## Calculated minimum direct gap, elastic constant C13, bulk modulus and transverse speed of sound of crystals that contain carbon

The 10 crystals that contain carbon in the table below are compared by their minimum direct gap, elastic constant C13, bulk modulus and transverse speed of sound, which were computed with tblite at the GFN1-xTB level.

```
crystal	structure	minimum direct gap (eV)	C13 (GPa)	bulk modulus (GPa)	transverse speed of sound (km/s)
TiSi8SnC10	R3m	0.72	88.3	195	5.4
Si9SnC2	P3	0.85	62.5	114	4.2
TiSi4C5	I-4m2	0.89	135.0	188	5.3
SiC	R-3m	1.80	84.9	197	6.6
Ge5PbC6	P3m1	1.85	69.1	151	3.8
Si4PbC5	I-4m2	1.95	126.3	183	4.7
Si4GeC5	I-4m2	2.29	136.0	197	6.1
GeC	P3m1	3.02	67.7	160	4.4
Si5PbC6	P31m	3.06	75.2	186	4.9
SiC3	P-4m2	3.26	212.7	314	8.3
```

Of all the crystals in the table, SiC3 has the highest transverse speed of sound at 8.3 km/s, while Ge5PbC6 has the lowest transverse speed of sound at 3.8 km/s. In most cases, the crystals with a higher transverse speed of sound are also the ones whose bulk modulus is higher, so the two properties tend to rise together.

When Si9SnC2 and Ge5PbC6 are compared, the tendency is reversed: Si9SnC2 has the higher transverse speed of sound, 4.2 km/s against 3.8 km/s, yet its bulk modulus is lower, 114 GPa against 151 GPa. The mean transverse speed of sound of the other crystals is 5.8 km/s, while the 3 that contain lead reach a mean of 4.5 km/s.